# Crystals that contain tantalum: volume per atom and density of states near the Fermi level

Listed below are 8 crystals that contain tantalum with their volume per atom and density of states near the Fermi level, as computed with r2SCAN in VASP 6.6.1. Unlike the other columns, the mean atomic mass is obtained directly from the formula and not from the calculations.

| crystal | structure | mean atomic mass (u) | volume per atom (Å³) | DOS within 0.2 eV of the Fermi level (states/eV per atom) |
|---|---|---|---|---|
| ZrTaSiGe | Pmmm | 93.2 | 17.386 | 0.468 |
| Ta3Si4Ge2 | C2 | 88.9 | 14.983 | 0.341 |
| Ta3Re7 | P3m1 | 184.6 | 15.774 | 0.842 |
| TaW3 | Ama2 | 183.1 | 16.667 | 0.610 |
| Ta2AlGe | Immm | 115.4 | 16.580 | 0.428 |
| TiTaSiGe | Pmmm | 82.4 | 15.720 | 0.431 |
| HfTaSi | P3_212 | 129.2 | 17.595 | 0.613 |
| TaNbVC3 | P3m1 | 60.1 | 10.487 | 0.398 |

- The density of states near the Fermi level is highest for Ta3Re7, at 0.842 states/eV per atom, and lowest for Ta3Si4Ge2, at 0.341 states/eV per atom.
- In general, the density of states near the Fermi level is higher where the mean atomic mass is higher.
- Ta3Si4Ge2 and TiTaSiGe are one exception. Ta3Si4Ge2 has the higher mean atomic mass of the two, 88.9 u compared with 82.4 u, while its density of states near the Fermi level, 0.341 states/eV per atom, is lower than that of TiTaSiGe, 0.431 states/eV per atom.